We report here the effective hole mass, effective electron mass and band gap of 15 crystals that contain scandium. Each value comes from an r2SCAN calculation run in VASP. Structural relaxation had been done separately, with LDA, prior to the calculations reported here.

```
crystal,structure,hole mass (mₑ),electron mass (mₑ),band gap (eV)
YSc2AlN4,Pmmm,0.4,0.3,0.584
La2Sc2InN5,C2/m,0.7,0.4,0.694
Sc2SeS2,I-4m2,1.2,0.3,0.705
YScAl2N4,P2/m,0.5,0.4,1.020
YSc3InN5,Cm,0.7,0.4,1.104
Sc2SeO2,I-4m2,1.3,0.3,1.156
LaSc2BiO6,P-3m1,1.5,0.5,1.758
ScGa2InO6,P-6m2,2.8,0.4,2.557
ScGa2InO6,P-3m1,2.5,0.3,2.943
ScTaO4,I-4m2,1.7,0.5,3.240
ScAlBi2O6,R3,1.6,0.5,3.391
ScGaO3,P6_3/mmc,1.1,0.4,3.701
Sc2AlGaO6,P-6m2,1.1,0.6,4.031
ScAl2InO6,R3,2.0,0.5,4.315
ScInSi2O7,C2,2.3,0.5,4.467
```

The band gap ranges from 0.584 eV for YSc2AlN4 to 4.467 eV for ScInSi2O7. The band gap and the effective electron mass tend to rise together: a larger band gap usually comes with a larger effective electron mass. An exception is found in ScGaO3 and LaSc2BiO6. The band gap is 3.701 eV for ScGaO3 and 1.758 eV for LaSc2BiO6, so ScGaO3 has the larger band gap, while its effective electron mass, 0.4 mₑ, is smaller than that of LaSc2BiO6, 0.5 mₑ. The comparison of ScGa2InO6 (P-3m1) with La2Sc2InN5 also runs against the tendency. Although the band gap of ScGa2InO6 (P-3m1) is larger (2.943 eV against 0.694 eV), its effective electron mass of 0.3 mₑ is smaller than the 0.4 mₑ found for La2Sc2InN5. The 10 crystals that contain oxygen have a mean band gap of 3.156 eV, the others one of 0.821 eV.